# Maximum atomic spin moment and gap between filled and empty levels for point defects in crystals that contain silicon

The table gives maximum atomic spin moment and gap between filled and empty levels for 11 point defects in crystals that contain silicon, calculated with PBE in GPAW.

| crystal | crystal structure | defect | max. spin moment of an atom (μB) | gap between filled and empty levels (eV) |
|---|---|---|---|---|
| Si6GeC5 | P31m | H interstitial, cell of 37 atoms | 0.084 | 0.00 |
| Si3Ge5 | P3m1 | Ge vacancy (site 5 of 5), cell of 31 atoms | 0.009 | 0.00 |
| HfSiO4 | F-43m | In-doped, cell of 24 atoms | 0.059 | 0.00 |
| SiC7 | P-42m | Si vacancy, +0.8% biaxial strain in the (001) plane, cell of 31 atoms | 0.173 | 0.00 |
| Si3Ge3N8 | Imm2 | Al-doped, cell of 28 atoms | 0.036 | 0.00 |
| MgSiO3 | C2/m | Ag-doped, cell of 30 atoms | 0.403 | 0.02 |
| Si5GeN8 | I-4 | N vacancy (next to 3 Si), cell of 27 atoms | 0.182 | 0.06 |
| SiGeS4 | I-4 | Bi-doped, cell of 30 atoms | 0.118 | 0.21 |
| Y2SiGeO7 | Cm | Cl-doped, cell of 33 atoms | 0.174 | 0.40 |
| SiO2 | P4_2/mnm | P-doped, −3.6% biaxial strain in the (001) plane, cell of 24 atoms | 0.330 | 0.52 |
| Si2GeN4 | Cc | 6.25% C | 0.228 | 0.87 |

The gap between filled and empty levels and the maximum atomic spin moment broadly rise together in this table. Cl-doped Y2SiGeO7 and Ag-doped MgSiO3 are an exception. The gap between filled and empty levels of Cl-doped Y2SiGeO7, 0.40 eV, exceeds that of Ag-doped MgSiO3, 0.02 eV, yet the maximum atomic spin moment of Cl-doped Y2SiGeO7 is smaller: 0.174 μB against 0.403 μB.